Crystals of two elements: calculated minimum direct gaps

This table collects calculated minimum direct gaps for 11 crystals of two elements, obtained with HSE12s in VASP. Before these calculations, all structures had been relaxed with HSE06. Mean atomic masses are taken from the formulas, while all other values are calculated.

```
crystal     structure  mean atomic mass (u)  minimum direct gap (eV)
ZnTe         wurtzite                  96.5                      2.3
Li2O             Pnma                  10.0                      7.9
Mg2C     antifluorite                  20.2                      2.3
SnS              Cmcm                  75.4                      1.2
SnO2            Fd-3m                  50.2                      4.1
CaS          P6_3/mmc                  36.1                      4.0
CdSe      zinc blende                  95.7                      1.6
SnO2           rutile                  50.2                      3.3
MgS          wurtzite                  28.2                      4.6
SnO2         fluorite                  50.2                      3.7
SnO2             Pa-3                  50.2                      3.2
```

The minimum direct gap ranges from 1.2 eV for SnS to 7.9 eV for Li2O. The minimum direct gap generally runs against the mean atomic mass: a higher mean atomic mass mostly comes with a smaller minimum direct gap. Against this tendency, SnO2 (Fd-3m) combines a higher mean atomic mass than Mg2C (50.2 u against 20.2 u) with a minimum direct gap that is larger (4.1 eV against 2.3 eV).